The table below lists the shear modulus and density of 13 crystals of space group P3m1, calculated with PET-OMAD-S+D3(BJ) in UPET 0.3.1. Unlike the other columns, the mean atomic mass is simply worked out from the formula.

| crystal | shear modulus (GPa) | mean atomic mass (u) | density (g/cm³) |
|---|---|---|---|
| Mg3Te2S | 11.8 | 60 | 3.52 |
| Mg2ZnCdTe4 | 12.8 | 92 | 4.94 |
| ZnHgSe2 | 18.3 | 106 | 7.14 |
| CdZnS2 | 22.4 | 60 | 4.72 |
| Al4Se3S | 22.9 | 47 | 3.47 |
| In2AsP | 27.0 | 84 | 5.36 |
| AlGa2As2P | 38.6 | 58 | 4.52 |
| W2Mo2TeS7 | 50.4 | 76 | 7.35 |
| W4TeS7 | 52.5 | 91 | 8.72 |
| AlGaInN3 | 80.1 | 42 | 5.76 |
| YScGaN3 | 88.2 | 41 | 6.02 |
| TiSi3C4 | 110.2 | 23 | 3.47 |
| Sc2Al3GaN6 | 166.5 | 27 | 4.87 |

As a rule, the shear modulus tends to be lower where the mean atomic mass is higher. Compare W4TeS7 and Al4Se3S: W4TeS7 has a higher mean atomic mass, 91 u against 47 u, and still its shear modulus of 52.5 GPa is higher than the 22.9 GPa of Al4Se3S.

Splitting the table helps here: 3 crystals contain nitrogen, with a mean shear modulus of 111.6 GPa, while the other crystals average 36.7 GPa. At the top of the range in shear modulus sits Sc2Al3GaN6 with 166.5 GPa, and at the bottom Mg3Te2S with 11.8 GPa.